The table below lists the maximum shift of a host atom and defect formation energy of 8 oxygen vacancies in crystals that contain oxygen, calculated with SevenNet-l3i5 in SevenNet.

| crystal | crystal structure | defect | max. shift of a host atom (Å) | defect formation energy (eV) |
|---|---|---|---|---|
| BaY2O4 | spinel | O vacancy, cell of 27 atoms | 0.154 | 6.729 |
| Ti3NbO8 | Cmmm | O vacancy (site 3 of 3), cell of 23 atoms | 0.359 | 4.993 |
| Si3SnO8 | Cmmm | O vacancy (next to 2 Si and 1 Sn), cell of 23 atoms | 0.573 | 4.364 |
| GeO2 | P4_2/mnm | O vacancy, cell of 23 atoms | 0.154 | 4.230 |
| MgZn4O5 | Cm | O vacancy (site 3 of 5), cell of 29 atoms | 0.231 | 4.015 |
| IrRuO4 | P-42_1m | O vacancy (next to 2 Ir and 1 Ru), cell of 23 atoms | 0.101 | 3.528 |
| Ba2CuHgO4 | P4/mmm | O vacancy (6-fold site), cell of 31 atoms | 0.163 | 2.095 |
| CeO2 | fluorite | O vacancy, cell of 23 atoms | 0.198 | −1.978 |

The largest maximum shift of a host atom in the table belonged to the O vacancy in Si3SnO8, at 0.573 Å, and the smallest to the O vacancy in IrRuO4, at 0.101 Å. Sorting the entries by maximum shift of a host atom did not bring any order into the defect formation energy. Only neutral defects were considered. The energies given assumed that atoms were exchanged with the pure elements.